## Elemental crystals: density of states near the Fermi level and Fermi velocity

Here we have calculated the density of states near the Fermi level and Fermi velocity for 9 elemental crystals, using PW91 as the method and VASP 6.6.1 as the program, and collected the results in a table. The geometry of each crystal was taken from a previous relaxation, which used PBE as its method.

```
crystal  structure  DOS within 0.2 eV of the Fermi level (states/eV per atom)  mean Fermi velocity (×10⁵ m/s)
Ta             bcc                                                      1.363                           5.889
Ta             hcp                                                      1.290                           4.944
Ge        I4_1/amd                                                      0.414                          13.179
Co             hcp                                                      0.911                           3.329
Au             bcc                                                      0.294                          13.685
In          I4/mmm                                                      0.453                          14.532
Mo             bcc                                                      0.635                           7.851
Cu             fcc                                                      0.303                          10.984
Ta             fcc                                                      1.239                           5.541
```

There is a clear inverse trend between the Fermi velocity and the density of states near the Fermi level. On the whole, the crystals with a higher Fermi velocity show a lower density of states near the Fermi level. Not every pair follows the trend, however. Ta (bcc) has a higher Fermi velocity than Co, with 5.889 ×10⁵ m/s compared with 3.329 ×10⁵ m/s, but its density of states near the Fermi level of 1.363 states/eV per atom is higher than the 0.911 states/eV per atom of Co.